## Substitution energy, distance to the site's neighbours and change in volume per atom for a set of niobium-doped crystals that contain oxygen

Here we collect calculated substitution energy, distance to the site's neighbours and change in volume per atom for 9 niobium-doped crystals that contain oxygen. The calculations used SevenNet-l3i5 and were run in SevenNet.

| crystal | crystal structure | defect | substitution energy (eV) | mean distance to neighbours (Å) | change in volume (%) |
|---|---|---|---|---|---|
| ZrO2 | P2_1/c | Nb-doped, cell of 24 atoms | 3.2 | 2.1373 | -1.103 |
| ZrHfGe2O8 | P422 | Nb-doped, cell of 48 atoms | 2.9 | 2.1707 | -0.810 |
| Zr3GeO8 | I-42m | Nb-doped, cell of 24 atoms | 2.8 | 1.9529 | -0.690 |
| Sr2ZrTiO6 | I4/m | Nb-doped, cell of 40 atoms | 2.0 | 2.0291 | -0.452 |
| SrTiO3 | cubic perovskite | Nb-doped, cell of 40 atoms | 1.6 | 1.9964 | 1.573 |
| Sr3ZrTi2O9 | P-3m1 | Nb-doped, cell of 45 atoms | 1.6 | 2.0104 | 1.446 |
| HfTiO4 | Pmc2_1 | Nb-doped, cell of 24 atoms | 1.5 | 1.9640 | 3.310 |
| TiGe2SnO6 | R3m | Nb-doped, cell of 40 atoms | 1.4 | 2.0446 | 1.774 |
| TiO2 | P3_121 | Nb-doped, cell of 27 atoms | 1.3 | 1.8695 | 1.421 |

Nb-doped ZrO2 has the highest substitution energy in the table (3.2 eV), and Nb-doped TiO2 the lowest (1.3 eV). Crystals with a higher substitution energy mostly have a smaller change in volume per atom, though this is a tendency and not a strict rule. Compare Nb-doped SrTiO3 with Nb-doped TiO2. Although Nb-doped SrTiO3 has the higher substitution energy (1.6 eV versus 1.3 eV), its change in volume per atom of 1.573 % is larger than the 1.421 % of Nb-doped TiO2. The mean substitution energy is 1.6 eV for the 6 crystals that contain titanium and 3.0 eV for all others. Each defect is neutral, and its energy is taken relative to the pure elements with which atoms are exchanged.